Using the unnamed code at the PBEsol level, we computed the basal-plane product of resistivity and mean free path, lattice parameter a and formation energy of 12 crystals of the WC type. The table collects these results.

| crystal | basal-plane product of resistivity and mean free path (×10⁻¹⁶ Ω m²) | a (Å) | formation energy (eV/atom) |
|---|---|---|---|
| MoSb | 14.7 | 3.53 | 0.212 |
| NbN | 51.0 | 2.93 | −1.331 |
| MoC | 15.2 | 2.89 | −0.227 |
| AlRu | 11.7 | 2.86 | −0.451 |
| MoN | 6.1 | 2.84 | −0.506 |
| AuRu | 6.2 | 2.76 | 0.515 |
| AuIr | 6.9 | 2.76 | 0.438 |
| AlCu | 13.2 | 2.75 | −0.128 |
| AlNi | 14.2 | 2.72 | −0.470 |
| AgIr | 6.1 | 2.72 | 0.385 |
| IrRu | 5.1 | 2.71 | −0.027 |
| CuIr | 5.9 | 2.65 | 0.153 |

Of the crystals in the table, NbN has the largest basal-plane product of resistivity and mean free path, 51.0 ×10⁻¹⁶ Ω m², and IrRu has the smallest, 5.1 ×10⁻¹⁶ Ω m². Compare the lattice parameter a with the basal-plane product of resistivity and mean free path: where one is larger, the other is usually larger too.

Compare MoN with AlNi. Although MoN has the larger lattice parameter a of the two (2.84 Å against 2.72 Å), its basal-plane product of resistivity and mean free path of 6.1 ×10⁻¹⁶ Ω m² is smaller than the 14.2 ×10⁻¹⁶ Ω m² of AlNi. A clean trend appears in CuIr 5.9 ×10⁻¹⁶ Ω m², AgIr 6.1 ×10⁻¹⁶ Ω m², AuIr 6.9 ×10⁻¹⁶ Ω m²: with each step down the group, the basal-plane product of resistivity and mean free path rises.